For 7 crystals that contain aluminium, the table reports basal-plane lattice thermal conductivity at 300 K, elastic constant C44 and band gap as obtained from calculations with PBEsol. These calculations were carried out in VASP. The mean atomic mass requires no calculation beyond the formula of each crystal.

```
crystal     structure  basal-plane lattice thermal conductivity at 300 K (W/(m K))  C44 (GPa)  band gap (eV)  mean atomic mass (u)
AlB2Sb3         I-4m2                                                        50.89      57.18          0.182                    69
Sc2Al3InN6      P-3m1                                                        14.14     136.57          1.123                    31
ScAl2GaN4        R-3m                                                        13.44     146.97          1.187                    28
Al2GaAs2P       I-4m2                                                        31.80      54.88          1.287                    51
AlGa2InP4       I-42m                                                        36.66      57.70          1.438                    51
Al2InP3         I-4m2                                                        33.45      52.71          1.461                    44
CaAlPO         P6_3mc                                                        12.33      47.33          2.242                    29
```

Across the table, the basal-plane lattice thermal conductivity at 300 K is highest for AlB2Sb3 and lowest for CaAlPO. The two values are 50.89 W/(m K) and 12.33 W/(m K). Where the mean atomic mass is higher, the basal-plane lattice thermal conductivity at 300 K is usually higher as well. One exception concerns Al2GaAs2P and Al2InP3. Of the two, Al2GaAs2P has the higher mean atomic mass, at 51 u compared with 44 u. Its basal-plane lattice thermal conductivity at 300 K of 31.80 W/(m K) is nevertheless lower than the 33.45 W/(m K) found for Al2InP3.